Tabulated density of states near the Fermi level, outward shift of the neighbours and maximum shift of a host atom of point defects in crystals that contain tin

Calculations with r2SCAN, carried out in the unnamed code, provide the density of states near the Fermi level, outward shift of the neighbours and maximum shift of a host atom of the 13 point defects in crystals that contain tin listed below.

```
crystal     crystal structure                                                                   defect  DOS within 0.4 eV of the Fermi level (states/eV per atom)  mean outward shift of neighbours (Å)  max. shift of a host atom (Å)
La5Sn3               P6_3/mcm                                             Sn vacancy, cell of 31 atoms                                                      1.019                                  0.03                          0.137
Si2Ge3Sn                 P3m1                                      Ge-on-Sn antisite, cell of 24 atoms                                                      0.041                                 -0.12                          0.143
Ge2Sn                    P3m1                        Ge-on-Sn antisite (site 2 of 2), cell of 24 atoms                                                      0.058                                 -0.12                          0.155
Ge2Sn3                   R-3m              Ge-on-Sn antisite (next to 3 Ge and 1 Sn), cell of 30 atoms                                                      0.062                                 -0.13                          0.156
Pd5GeSn                P4/mmm                       Sn-on-Pd antisite (12-fold site), cell of 28 atoms                                                      0.316                                  0.03                          0.166
Ni4CuAuSn2               R-3m  Au-on-Ni antisite (next to 1 Au, 3 Cu, 6 Ni and 4 Sn), cell of 32 atoms                                                      0.466                                  0.05                          0.177
Cu3Sn                P6_3/mmc                                      Cu-on-Sn antisite, cell of 24 atoms                                                      0.283                                 -0.12                          0.179
CuAu5Sn6                  R-3                               Au vacancy (site 3 of 3), cell of 23 atoms                                                      0.349                                 -0.10                          0.181
Ge7Sn                     R3m                               Ge vacancy (site 1 of 7), cell of 31 atoms                                                      0.162                                 -0.29                          0.322
Li7Sn2                   Cmmm                               Li vacancy (site 1 of 6), cell of 35 atoms                                                      0.158                                 -0.20                          0.333
CaLaSn               P6_3/mmc                                             Ca vacancy, cell of 35 atoms                                                      0.579                                 -0.19                          0.392
SiGe7Sn2                   Cm                              Sn vacancy (next to 4 Ge), cell of 29 atoms                                                      0.213                                 -0.36                          0.510
Si5GeSnPb                  Cm                                             Sn vacancy, cell of 31 atoms                                                      0.232                                 -0.48                          1.441
```

The data indicate that maximum shift of a host atom and outward shift of the neighbours tend to move in opposite directions. A larger maximum shift of a host atom is mostly accompanied by a smaller outward shift of the neighbours. This does not hold for the Au-on-Ni antisite in Ni4CuAuSn2 and the Ge-on-Sn antisite in Si2Ge3Sn. The maximum shift of a host atom is 0.177 Å for the Au-on-Ni antisite in Ni4CuAuSn2 and 0.143 Å for the Ge-on-Sn antisite in Si2Ge3Sn, whereas the outward shift of the neighbours is 0.05 Å for the Au-on-Ni antisite in Ni4CuAuSn2 and -0.12 Å for the Ge-on-Sn antisite in Si2Ge3Sn, so that the outward shift of the neighbours of the Au-on-Ni antisite in Ni4CuAuSn2 is larger. The 3 crystals that contain silicon have a mean outward shift of the neighbours of -0.32 Å, compared with -0.10 Å for the remaining crystals.